This table gives band gap, energy above the bulk and mean nearest-neighbour distance for 7 single layers. They were computed in Quantum ESPRESSO at the PBE+D2 level.

```
crystal  band gap (eV)  energy above the bulk (J/m²)  mean nearest-neighbour distance (Å)
C                0.000                           0.3                                 1.42
As2O3            3.918                           0.2                                 1.82
CoTe2            0.000                           0.8                                 2.57
MoTe2            1.114                           0.5                                 2.74
MoTeSe           1.316                           0.5                                 2.61
MoS2             1.589                           0.3                                 2.41
MoSe2            1.448                           0.4                                 2.54
```

Crystals with a higher energy above the bulk mostly have a larger mean nearest-neighbour distance as well. The tendency does not hold for CoTe2 and MoTe2. Although the energy above the bulk of CoTe2, 0.8 J/m², is higher than that of MoTe2, 0.5 J/m², its mean nearest-neighbour distance of 2.57 Å is smaller than the 2.74 Å of MoTe2.